# Density of states near the Fermi level and work function across films with (11-20) faces

Here are 18 films with (11-20) faces. We calculated their density of states near the Fermi level and work function with LDA, using VASP 6.6.1. One thing to know: the crystal structures came from an earlier relaxation with PBEsol.

| crystal | crystal structure | film | DOS within 0.2 eV of the Fermi level (states/eV per atom) | work function (eV) |
|---|---|---|---|---|
| Ba2N(11-20) | R-3m | 7.9 Å | 0.374 | 2.16 |
| Sr2N(11-20) | R-3m | 9.5 Å | 0.403 | 2.43 |
| ZrTiC(11-20) | R3m | 8.0 Å | 0.955 | 3.19 |
| Li2Si(11-20) | R-3m | 4.3 Å | 0.278 | 3.24 |
| Ti2C(11-20) | R-3m | 7.6 Å | 1.065 | 3.35 |
| TiS(11-20) | WC type | 6.4 Å | 0.958 | 4.03 |
| In2Bi(11-20) | P-6m2 | 13.6 Å | 0.513 | 4.11 |
| InBiSbAs(11-20) | R3m | 8.2 Å | 0.377 | 4.29 |
| HfWN2(11-20) | P-6m2 | 8.8 Å | 0.463 | 4.45 |
| RuMo(11-20) | WC type | 6.9 Å | 1.162 | 4.46 |
| Si7Pb(11-20) | R3m | 9.9 Å | 0.273 | 4.68 |
| Re3N(11-20) | P-6m2 | 4.2 Å | 1.114 | 4.84 |
| Al2PN(11-20) | R-3m | 7.8 Å | 0.268 | 4.84 |
| CoNi(11-20) | WC type | 6.1 Å | 1.492 | 4.86 |
| NiCu(11-20) | R-3m | 6.2 Å | 1.225 | 4.87 |
| PtTeSe(11-20) | P3m1 | 9.8 Å | 0.305 | 4.98 |
| FePdSi4(11-20) | R-3m | 3.8 Å | 0.571 | 5.00 |
| Co2PBr(11-20) | P-6m2 | 9.6 Å | 0.822 | 5.47 |

Which crystal has the highest density of states near the Fermi level? That's CoNi(11-20), at 1.492 states/eV per atom. The lowest belongs to Al2PN(11-20), at 0.268 states/eV per atom. In this set of crystals, the work function and the density of states near the Fermi level don't show a clear connection. There are 3 crystals here that contain silicon. On average their density of states near the Fermi level is 0.374 states/eV per atom, against 0.766 states/eV per atom for the remaining ones. Compare HfWN2(11-20) and RuMo(11-20). The work function is almost the same, 4.45 eV and 4.46 eV. The density of states near the Fermi level isn't: 0.463 states/eV per atom against 1.162 states/eV per atom.